Ionisation energy and minimum direct gap of films with (11-20) faces

For 9 films with (11-20) faces, the table reports ionisation energy and minimum direct gap as obtained from calculations with PBE+rVV10L. These calculations were carried out in VASP. The crystal structures were relaxed beforehand with PBEsol.

```
crystal           crystal structure             film  ionisation energy (eV)  minimum direct gap (eV)
SiC3(11-20)                     R3m            4.2 Å                    4.69                    0.510
Sn3Te2Se(11-20)               P-3m1            8.7 Å                    4.47                    0.565
BeGeAs2(11-20)                  R3m            7.6 Å                    4.96                    0.658
ZrSiC2(11-20)                   R3m            6.6 Å                    3.68                    0.890
PtTeS(11-20)                   P3m1            3.8 Å                    4.56                    0.959
InAlN2(11-20)                  P3m1            9.9 Å                    5.34                    1.022
Pb2SeS(11-20)                  R-3m            4.2 Å                    4.78                    1.816
MgTiBi2O6(11-20)                R-3           11.3 Å                    5.69                    2.212
Ge(11-20)                  P6_3/mmc  4.0 Å, H-capped                    5.40                    2.979
```

Where the minimum direct gap is larger, the ionisation energy is usually higher as well. One exception concerns ZrSiC2(11-20) and SiC3(11-20). Of the two, ZrSiC2(11-20) has the larger minimum direct gap, at 0.890 eV compared with 0.510 eV. Its ionisation energy of 3.68 eV is nevertheless lower than the 4.69 eV found for SiC3(11-20). The ionisation energy ranges from 3.68 eV for ZrSiC2(11-20) to 5.69 eV for MgTiBi2O6(11-20).